This section reports calculated values of the distance to the site's neighbours and maximum gap near the Fermi level for 15 point defects in crystals that contain gallium. All calculations were carried out in GPAW 26.7.0 at the PBE+D3(BJ) level.

```
crystal    crystal structure                                            defect  mean distance to neighbours (Å)  max. gap near the Fermi level (eV)
GaInTeSe                 R3m  25% Hg, −2.4% biaxial strain in the (0001) plane                            2.662                               0.480
GaInSeS                  R3m                        Sb-doped, cell of 28 atoms                            2.617                               0.469
GaIn3Se3S               P3m1                        Te-doped, cell of 32 atoms                            2.797                               0.503
Ga2SeS                  P3m1                        Br-doped, cell of 32 atoms                            2.683                               0.590
Ga4TeSe2S               P3m1                        Zn-doped, cell of 32 atoms                            2.446                               0.266
GaSe                   P-6m2                        As-doped, cell of 32 atoms                            2.426                               0.373
Ga3Te2Se                C2/m                        Cd-doped, cell of 36 atoms                            2.714                               0.681
Ga2TeSe                  R3m  14.3% Cl, −1% biaxial strain in the (0001) plane                            2.602                               0.466
Ga4Se3S                 P3m1                        Br-doped, cell of 32 atoms                            2.697                               0.712
GaInSe2                P-6m2                        Mg-doped, cell of 32 atoms                            2.566                               0.298
Ga4SeS3                 P3m1                        As-doped, cell of 32 atoms                            2.409                               0.715
GaIn3Se4                  Pm                                          16.7% Sn                            2.731                               0.203
Ga3InSe4                P3m1                        Sn-doped, cell of 32 atoms                            2.659                               0.325
Ga3InS4                 P3m1                        As-doped, cell of 32 atoms                            2.630                               0.939
GaS                     R-3m                        Sn-doped, cell of 28 atoms                            2.631                               0.848
```

Comparing the columns for maximum gap near the Fermi level and distance to the site's neighbours reveals no consistent trend. The largest distance to the site's neighbours in the table belongs to Te-doped GaIn3Se3S (2.797 Å), whereas the smallest distance to the site's neighbours is found for As-doped Ga4SeS3 (2.409 Å).